**Calculated band gaps for crystals that contain tellurium**

For 10 crystals that contain tellurium, we calculated the band gaps with optB88-vdW in VASP 6.6.1, and the results are gathered in the table below. Before these calculations, the structures were relaxed with a different method, PBE. We should keep in mind that the mean atomic mass comes from the formula alone, not from the calculations.

\begin{tabular}{lrr}
\hline
crystal & band gap (eV) & mean atomic mass (u) \\
\hline
AlCuTe2 (R-3m) & 0.000 & 86.43 \\
Al2CdTe4 (I-4) & 1.588 & 96.68 \\
GaCuTe2 (R-3m) & 0.000 & 97.12 \\
Ge3PbTe2SeS (Pmm2) & 0.198 & 98.92 \\
ZnCdTe2 (P3m1) & 0.529 & 108.25 \\
InCuTe2 (C2/m) & 0.000 & 108.39 \\
In2CdTe4 (I-4) & 0.749 & 121.78 \\
GePb3Te2SeS (Pmm2) & 0.608 & 132.56 \\
CdPb3TeSe3 (Cm) & 0.000 & 137.32 \\
SnPbTe3 (R3m) & 0.000 & 141.74 \\
\hline
\end{tabular}

Knowing the band gap of a crystal here tells us little about its mean atomic mass. Averaged over the 4 crystals that contain cadmium, the band gap is 0.717 eV, compared with 0.134 eV for the remaining crystals.

These calculations are silent on whether the crystals can be made in practice. Several of them may exist only on paper.